The table below lists the ionisation energy, electron affinity and band gap of 9 films with (110) faces, all calculated with PBE0@PBE in GPAW. The crystal structures used here had been relaxed beforehand with r2SCAN.

```
crystal      crystal structure             film  ionisation energy (eV)  electron affinity (eV)  band gap (eV)
LaSO(110)                 Cmce            8.1 Å                     4.8                    1.00            3.7
RbBr(110)            rock salt            9.9 Å                     6.8                    1.13            5.6
Rb2Se(110)        antifluorite           17.2 Å                     4.4                    1.32            3.1
AlN(110)           zinc blende           15.5 Å                     7.0                    2.17            4.8
SiC(110)           zinc blende  9.2 Å, H-capped                     6.0                    2.42            3.6
MgTe(110)            rock salt            4.2 Å                     5.8                    2.87            3.0
HfSiO4(110)           I4_1/amd            4.6 Å                     9.5                    2.93            6.6
ZnS(110)           zinc blende           11.4 Å                     7.3                    2.99            4.3
GeO2(110)                I-42d            7.2 Å                     9.9                    4.85            5.0
```

As a rule, though not always, a crystal with a larger electron affinity also has a higher ionisation energy. An exception is found in MgTe(110) and RbBr(110), where the crystal with the larger electron affinity, MgTe(110) (2.87 eV against 1.13 eV), has the lower ionisation energy, 5.8 eV against 6.8 eV. Of the crystals listed, GeO2(110) has the largest electron affinity, 4.85 eV, and LaSO(110) the smallest, 1.00 eV.